# Crystals that contain zirconium: computed band gap and volume per atom

r2SCAN+rVV10 calculations with the unnamed code were performed for 14 crystals that contain zirconium, and the resulting band gap and volume per atom are given in the table.

```
crystal             structure  band gap (eV)  volume per atom (Å³)
SrCaZr2O6                Cmmm            3.8                13.481
ZrO2                 P4_2/nmc            4.6                11.195
Zr2SiSnO8                Cmm2            3.3                11.216
ZrNiGe           half-Heusler            0.8                16.599
ZrNiGe2                P4/nmm            0.0                16.003
Ba2ZrPbO6               Fm-3m            2.9                15.112
ZrHfGe2O8                Pmmm            1.9                11.093
Ba4Zr5SnO15              Cmmm            3.5                14.635
Sr2ZrTiO6                I4/m            3.1                12.797
ZrWSi2                  P-6m2            0.0                17.210
PbZrO3       cubic perovskite            2.8                14.279
CaZr2PbO6                Pmm2            3.7                14.235
Ba2ZrTiO6                P4mm            2.9                13.815
ZrSiO4                 I4_1/a            4.8                 9.795
```

Averaged over the 11 crystals that contain oxygen, the band gap amounts to 3.4 eV. The average over the rest of the table is 0.3 eV. As a general tendency, crystals whose band gap is larger have a smaller volume per atom.

This tendency is not followed by Ba4Zr5SnO15 and ZrHfGe2O8. Although the band gap of Ba4Zr5SnO15 is larger (3.5 eV against 1.9 eV), its volume per atom of 14.635 Å³ is larger than the 11.093 Å³ of ZrHfGe2O8. A further exception was found for CaZr2PbO6 and Sr2ZrTiO6. The larger band gap was obtained for CaZr2PbO6 (3.7 eV against 3.1 eV), yet its volume per atom (14.235 Å³) is larger than that of Sr2ZrTiO6 (12.797 Å³).